Computed bulk modulus and longitudinal speed of sound for crystals of three elements

The table below lists the bulk modulus and longitudinal speed of sound of 17 crystals of three elements, all calculated with r2SCAN in the unnamed code.

```json
[
  {"crystal": "Nb5Cr4W (P4/mmm)", "bulk modulus (GPa)": 218.7, "longitudinal speed of sound (km/s)": 5.61},
  {"crystal": "GaInS2 (P4/mmm)", "bulk modulus (GPa)": 69.4, "longitudinal speed of sound (km/s)": 4.60},
  {"crystal": "Ac2ZnGe (Heusler)", "bulk modulus (GPa)": 49.6, "longitudinal speed of sound (km/s)": 3.09},
  {"crystal": "Si3Ge3N8 (C2)", "bulk modulus (GPa)": 242.2, "longitudinal speed of sound (km/s)": 9.46},
  {"crystal": "Fe2Si3Ge (I4mm)", "bulk modulus (GPa)": 185.3, "longitudinal speed of sound (km/s)": 7.86},
  {"crystal": "WPN (P3m1)", "bulk modulus (GPa)": 259.5, "longitudinal speed of sound (km/s)": 6.73},
  {"crystal": "ZrTeO (P2_13)", "bulk modulus (GPa)": 117.4, "longitudinal speed of sound (km/s)": 5.02},
  {"crystal": "SrCa2F6 (P-3m1)", "bulk modulus (GPa)": 83.4, "longitudinal speed of sound (km/s)": 6.12},
  {"crystal": "BaZrSe3 (Pnma)", "bulk modulus (GPa)": 46.3, "longitudinal speed of sound (km/s)": 3.83},
  {"crystal": "Al2AsP (Pmn2_1)", "bulk modulus (GPa)": 83.0, "longitudinal speed of sound (km/s)": 6.94},
  {"crystal": "ZrV2C3 (I4/mmm)", "bulk modulus (GPa)": 258.2, "longitudinal speed of sound (km/s)": 9.06},
  {"crystal": "Zr2TeSe (Amm2)", "bulk modulus (GPa)": 106.4, "longitudinal speed of sound (km/s)": 5.12},
  {"crystal": "Sc2AlRu (P4/mmm)", "bulk modulus (GPa)": 116.4, "longitudinal speed of sound (km/s)": 6.30},
  {"crystal": "Sc5InN6 (P2/m)", "bulk modulus (GPa)": 208.3, "longitudinal speed of sound (km/s)": 8.97},
  {"crystal": "Al2NiCu (P4/mmm)", "bulk modulus (GPa)": 156.1, "longitudinal speed of sound (km/s)": 6.57},
  {"crystal": "Sc3HfN4 (Pm-3m)", "bulk modulus (GPa)": 234.4, "longitudinal speed of sound (km/s)": 8.44},
  {"crystal": "Sn3SeS2 (P-3m1)", "bulk modulus (GPa)": 56.4, "longitudinal speed of sound (km/s)": 4.27}
]
```

The table spans bulk modulus values from 46.3 GPa for BaZrSe3 up to 259.5 GPa for WPN. A higher bulk modulus mostly comes with a higher longitudinal speed of sound in this table, though not in every case. Exceptions exist. For Nb5Cr4W, the bulk modulus is 218.7 GPa and the longitudinal speed of sound 5.61 km/s, for Al2AsP they are 83.0 GPa and 6.94 km/s, so the bulk modulus of Nb5Cr4W is higher while its longitudinal speed of sound is lower.